Calculations with PBEsol in GPAW 26.7.0 were carried out for 15 point defects in crystals that contain selenium. The resulting maximum gap near the Fermi level and maximum shift of a host atom are summarized in the table.

```
crystal,crystal structure,defect,max. gap near the Fermi level (eV),max. shift of a host atom (Å)
Cd4Hg2SeS5,P3m1,"Cd vacancy (site 4 of 4), cell of 35 atoms",0.38,0.3
Ga2SeS,–,"S-on-Se antisite, sheet, cell of 36 atoms",2.12,0.0
Ga2Se3,Cc,"Ga interstitial, cell of 31 atoms",0.81,1.0
ZnCdTeSe,P3m1,"Te vacancy, cell of 35 atoms",1.03,1.1
W2MoSe2S4,–,"Se-on-W antisite (next to 4 S and 2 Se), sheet, cell of 27 atoms",0.85,0.2
In2CdSe4,I-4,"Cd interstitial, cell of 36 atoms",0.66,0.4
Sn3Se2S4,–,"Se vacancy, sheet, cell of 26 atoms",0.66,0.6
ZnHgSeS,R3m,"Hg vacancy, cell of 27 atoms",0.57,0.3
Bi2Sb2Te5Se,–,"Te-on-Sb antisite (next to 6 Te), sheet, cell of 20 atoms",0.30,0.4
Bi2Sb2Te3Se3,–,"Se vacancy (site 2 of 3), sheet, cell of 19 atoms",0.40,0.1
GeAsSe,–,"As vacancy, sheet, cell of 23 atoms",0.79,0.8
Sn4Se3S5,Cm,"Se vacancy (site 2 of 3), cell of 23 atoms",0.38,0.5
Ga6Te3SeS2,–,"Te-on-S antisite, sheet, cell of 36 atoms",1.09,0.1
Zn3BeSeS3,R3m,"S vacancy (next to 3 Be and 1 Zn), cell of 31 atoms",1.33,0.8
GeSnSe4,I-4,"Sn vacancy, +0.8% biaxial strain in the (001) plane, cell of 29 atoms",0.67,1.6
```

Values of the maximum shift of a host atom range from 0.0 Å for the S-on-Se antisite in Ga2SeS to 1.6 Å for the Sn vacancy in GeSnSe4. The maximum gap near the Fermi level and the maximum shift of a host atom do not appear to be related in any systematic way here. Averaged over the 3 crystals that contain tin, the maximum shift of a host atom is 0.9 Å. For the other crystals, the average is 0.5 Å. For the Se vacancy in Sn3Se2S4 and the Sn vacancy in GeSnSe4, the maximum gap near the Fermi level is almost identical (0.66 eV against 0.67 eV), whereas the maximum shift of a host atom differs clearly (0.6 Å against 1.6 Å).